Listed below are the change in volume per atom and distance to the site's neighbours of 20 point defects in crystals that contain nitrogen. All values were obtained from calculations with PET-MAD-S 1.6 in UPET.

```
crystal	crystal structure	defect	change in volume (%)	mean distance to neighbours (Å)
HfTi2N3	P-3m1	16.7% Se	11.4	2.6723
Hf3NbN4	Pm-3m	12.5% Se	9.3	2.5307
YSc2N3	P2/m	8.33% Ge	6.1	2.5455
Sc2GaInN4	P3m1	Se-doped, cell of 32 atoms	4.2	2.5362
TiN	rock salt	S-doped, cell of 32 atoms	3.5	2.3290
TaNbCN	P3m1	P-doped, cell of 36 atoms	2.2	2.3792
Al5Ga3N8	Cm	12.5% C	2.0	1.9738
TaNbN	P31m	11.1% Sb	1.6	2.5273
Zr3TiN4	P4/mmm	Pb-doped, +0.75% biaxial strain in the (001) plane, cell of 32 atoms	1.4	2.4444
TiNbN2	P3m1	5.56% C	0.8	2.0595
Hf2Ti4C3N3	Cm	F-doped, cell of 24 atoms	0.8	2.3242
Hf2TiN3	I4/mmm	Sn-doped, cell of 30 atoms	0.5	2.2191
NbN	WC type	Au-doped, cell of 54 atoms	0.4	2.3866
WMo3N4	Fmm2	C-doped, cell of 24 atoms	0.4	2.1715
ZrHf2TiN4	Cmmm	25% O	0.3	2.3122
WMoN2	P6_3/mmc	O-doped, cell of 32 atoms	0.3	2.2516
AlGa5N6	P3m1	5.56% O	0.3	2.0282
Nb2WCN2	P3m1	O-doped, cell of 24 atoms	0.0	2.2557
Hf4CN3	Pm-3m	Ta-doped, cell of 32 atoms	-0.6	2.2832
Sc3InN4	C2/m	Al-doped, cell of 32 atoms	-2.3	2.1520
```

In this set, the change in volume per atom is largest for HfTi2N3 with 16.7% Se and smallest for Al-doped Sc3InN4, with values of 11.4 % and -2.3 %. As a rule, the crystals with the larger distance to the site's neighbours are also those with the larger change in volume per atom. This does not hold for ZrHf2TiN4 with 25% O and Al5Ga3N8 with 12.5% C. The distance to the site's neighbours of ZrHf2TiN4 with 25% O is larger (2.3122 Å against 1.9738 Å), but its change in volume per atom is smaller (0.3 % against 2.0 %). The distance to the site's neighbours is nearly the same for Hf3NbN4 with 12.5% Se and TaNbN with 11.1% Sb, at 2.5307 Å and 2.5273 Å. Their change in volume per atom, however, is 9.3 % and 1.6 %.